Minimum direct gap and effective hole mass of crystals of four elements

We have now calculated the minimum direct gap and effective hole mass for 16 crystals of four elements, using PBEsol in GPAW, and the results are collected in the table.

```
crystal     structure  minimum direct gap (eV)  hole mass (mₑ)
GaIn2BAs4         I-4                    0.463           0.082
NaAsTeSe         P3m1                    0.662           0.180
Na3AlGeSe        Ima2                    0.689           1.103
ZrTiPb2S6        Amm2                    0.924           0.596
Hf2CoAuSn2        R3m                    0.981           0.460
MgCd3Se2S2       Amm2                    1.069           0.279
Al3InAs3P          Pm                    1.191           0.230
Mg5HgSe2S4       P3m1                    1.265           0.459
AuW2SbO8           P2                    1.460           1.193
Cs2CuBiF6       Fm-3m                    1.541           1.189
Zn4Pb4SeS7         Cm                    1.781           0.664
HfSiGe2O8        Cmmm                    2.248           1.697
TiZn2GeO6          R3                    2.898           3.067
BaSrZr2O6         R3m                    3.260           1.320
MgTi2ZnO6          Cm                    3.670           1.358
MgZrB2O6          R-3                    4.367           2.209
```

None of the other crystals reaches the minimum direct gap of MgZrB2O6, which is 4.367 eV, and none goes below that of GaIn2BAs4, which is 0.463 eV. As a rough rule here, the larger the effective hole mass, the larger the minimum direct gap. Compare Na3AlGeSe with Al3InAs3P. The effective hole mass is larger for Na3AlGeSe (1.103 mₑ against 0.230 mₑ), but the minimum direct gap of Na3AlGeSe is smaller (0.689 eV against 1.191 eV). A further exception is ZrTiPb2S6 compared with MgCd3Se2S2. Although the effective hole mass of ZrTiPb2S6 is larger (0.596 mₑ versus 0.279 mₑ), its minimum direct gap is smaller (0.924 eV versus 1.069 eV). If we take only the 6 crystals that contain oxygen, their mean minimum direct gap is 2.984 eV, while the rest of the table averages 1.057 eV.